The mean nearest-neighbour distance, density of states near the Fermi level and work function given here for 10 single layers are computed values. They come from r2SCAN calculations carried out with VASP.

```
crystal  mean nearest-neighbour distance (Å)  DOS within 0.2 eV of the Fermi level (states/eV per atom)  work function (eV)
V2PTe2                                  2.50                                                      0.617                 4.6
PtSe                                    2.44                                                      0.572                 5.2
PtTe                                    2.60                                                      0.545                 4.7
PtS                                     2.32                                                      0.510                 5.5
Ti2PTe2                                 2.61                                                      0.397                 5.0
TiSiTe                                  2.67                                                      0.356                 4.9
TiSnTe4                                 2.81                                                      0.319                 5.4
Cr2PTe2                                 2.57                                                      0.316                 5.2
TiReS4                                  2.39                                                      0.250                 5.9
TiSnSe4                                 2.61                                                      0.191                 5.9
```

Of the crystals listed, 6 contain tellurium. These have a mean work function of 5.0 eV, compared with 5.6 eV for the remainder. The density of states near the Fermi level generally decreases with increasing work function. This holds for most, though not necessarily all, of the crystals. The trend does not hold for PtSe and TiSiTe. PtSe has a larger work function than TiSiTe (5.2 eV and 4.9 eV). Its density of states near the Fermi level of 0.572 states/eV per atom is still higher than the 0.356 states/eV per atom of TiSiTe.